# Calculated density of states near the Fermi level and Fermi velocity of crystals that contain aluminium

The table lists the density of states near the Fermi level and Fermi velocity of 8 crystals that contain aluminium, as calculated with PBE in Elk. The crystal structures had previously been relaxed with PBEsol. Unlike the other columns, the mean atomic mass is derived directly from the formula rather than calculated.

| crystal | mean atomic mass (u) | DOS within 0.2 eV of the Fermi level (states/eV per atom) | mean Fermi velocity (×10⁵ m/s) |
|---|---|---|---|
| TiAlPt2 (P4mm) | 116.25 | 0.52 | 3.1 |
| NbAlPtRu (P4mm) | 104.01 | 0.72 | 3.9 |
| AlCoAg (I4mm) | 64.59 | 0.47 | 4.3 |
| TaAlPt2 (P4/mmm) | 149.52 | 0.65 | 4.6 |
| NbAlRu2 (P4/mmm) | 80.51 | 0.18 | 5.3 |
| LiAl (Fd-3m) | 16.96 | 0.18 | 5.5 |
| Al3Rh (Cu3Au type) | 45.96 | 0.31 | 6.1 |
| AlCu3 (Pmmm) | 54.41 | 0.28 | 10.1 |

In most cases, the density of states near the Fermi level is higher where the mean atomic mass is higher. An exception is formed by NbAlRu2 and Al3Rh: NbAlRu2 has the higher mean atomic mass (80.51 u against 45.96 u), yet its density of states near the Fermi level is lower (0.18 states/eV per atom against 0.31 states/eV per atom). Averaged over the 3 crystals that contain platinum, the density of states near the Fermi level is 0.63 states/eV per atom, compared with 0.28 states/eV per atom for the rest of the table.